This brief covers 6 crystals that contain nitrogen. Their volume per atom, density and formation energy, as listed in the table, were calculated with optB88-vdW in Quantum ESPRESSO. The values of mean atomic mass derive from the composition, not from the calculations.

| crystal | structure | mean atomic mass (u) | volume per atom (Å³) | density (g/cm³) | formation energy (eV/atom) |
|---|---|---|---|---|---|
| ScAl2InN4 | I-4 | 33.72 | 12.694 | 4.4 | -1.2608 |
| WN | wurtzite | 98.92 | 11.882 | 13.8 | -0.2892 |
| WN | WC type | 98.92 | 10.381 | 15.8 | -0.2901 |
| WN | rock salt | 98.92 | 10.368 | 15.8 | 0.1161 |
| WN | NiAs type | 98.92 | 10.245 | 16.0 | -0.3897 |
| MoN | NiAs type | 54.98 | 10.130 | 9.0 | -0.6051 |

Of all entries, the formation energy is highest for WN (rock salt), at 0.1161 eV/atom, and lowest for ScAl2InN4, at -1.2608 eV/atom. A higher formation energy is, for the most part, accompanied by a higher mean atomic mass.